## Volume per atom and density in crystals of space group Pmm2 that contain selenium, computed values

The table lists 18 crystals of space group Pmm2 that contain selenium. For each one it gives the volume per atom and density. All values were calculated with PET-MAD-S 1.6+D3(BJ) in UPET 0.3.1.

| crystal | volume per atom (Å³) | density (g/cm³) |
|---|---|---|
| Be2Cd2SeS3 | 19.7 | 4.40 |
| ZrHfTi2Se8 | 24.6 | 5.62 |
| Mg3CdTe2SeS | 28.8 | 3.97 |
| Mg2Cd2Te2SeS | 29.3 | 4.53 |
| Mo2SeS3 | 18.5 | 5.50 |
| MgCd3Te2SeS | 29.8 | 5.07 |
| WMo3Se8 | 20.7 | 7.37 |
| Zn3HgSe2S2 | 22.3 | 5.76 |
| Cd3HgSe2S2 | 26.8 | 5.88 |
| Mg4Te2SeS | 28.3 | 3.40 |
| Mg2Cd2SeS3 | 24.4 | 3.81 |
| Cd2Hg2SeS3 | 26.2 | 6.35 |
| Be3HgSe2S2 | 18.0 | 5.18 |
| Zn2Cd2SeS3 | 22.7 | 4.85 |
| ZnBeTeSe | 23.0 | 5.08 |
| ZrHfSe2O2 | 19.7 | 6.45 |
| Mg3HgSe2S2 | 24.9 | 4.13 |
| CdHgTeSe | 31.7 | 6.81 |

CdHgTeSe has the largest volume per atom in the table, with 31.7 Å³. Be3HgSe2S2 has the smallest volume per atom, with 18.0 Å³. Volume per atom and density seem unrelated in this set of crystals. Neither follows the other in a clear way. Density is the mean atomic mass divided by the volume per atom. With mass in u and volume in Å³, multiply by 1.6605 to get g/cm³. The volume per atom of ZrHfTi2Se8 is 24.6 Å³. That of Mg2Cd2SeS3 is 24.4 Å³, almost the same. Still, their density values differ clearly: 5.62 g/cm³ and 3.81 g/cm³.